Using PBEsol in VASP, we computed the density of states near the Fermi level, mean nearest-neighbour distance and formation energy of 13 crystals of space group R-3m. The table summarizes what came out. The mean atomic mass in the table is not a calculated result. It follows directly from the formula.

\begin{tabular}{lrrrr}
\hline
crystal & DOS within 0.2 eV of the Fermi level (states/eV per atom) & mean nearest-neighbour distance (Å) & mean atomic mass (u) & formation energy (eV/atom) \\
\hline
Ti4CN3 & 0.36 & 2.1082 & 30.7 & -1.71 \\
Zr2HfV2N5 & 0.50 & 2.1572 & 53.3 & -1.61 \\
Zr2Ti2C3N & 0.25 & 2.2118 & 41.0 & -1.12 \\
Co3Ge2S2 & 0.63 & 2.2379 & 55.2 & -0.37 \\
W2SiC & 0.62 & 2.2623 & 101.9 & 0.04 \\
Zr5C2O3 & 0.41 & 2.2685 & 52.8 & -1.94 \\
Mn2GaCo4Sn & 0.44 & 2.4258 & 66.8 & -0.18 \\
TiAl3Co3Mo & 0.75 & 2.5776 & 50.2 & -0.23 \\
MgSiAs2 & 0.41 & 2.5983 & 50.6 & -0.16 \\
Hg4SnS5 & 0.25 & 2.7055 & 108.1 & -0.17 \\
Cd6Sb3As & 0.32 & 2.7773 & 111.5 & 0.14 \\
AgSn & 0.33 & 2.9231 & 113.3 & 0.02 \\
Hg4P & 0.45 & 3.0162 & 166.7 & 0.28 \\
\hline
\end{tabular}

Sorting by formation energy and by mean nearest-neighbour distance gives broadly similar orders, since crystals with a higher formation energy tend to have a larger mean nearest-neighbour distance. A counterexample: Zr2Ti2C3N (formation energy −1.12 eV/atom, mean nearest-neighbour distance 2.2118 Å) and Zr5C2O3 (formation energy −1.94 eV/atom, mean nearest-neighbour distance 2.2685 Å). The formation energy of Zr2Ti2C3N is higher, yet its mean nearest-neighbour distance is smaller. A second exception is W2SiC, which has a higher formation energy than TiAl3Co3Mo (0.04 eV/atom against −0.23 eV/atom), yet its mean nearest-neighbour distance is smaller than that of TiAl3Co3Mo (2.2623 Å against 2.5776 Å).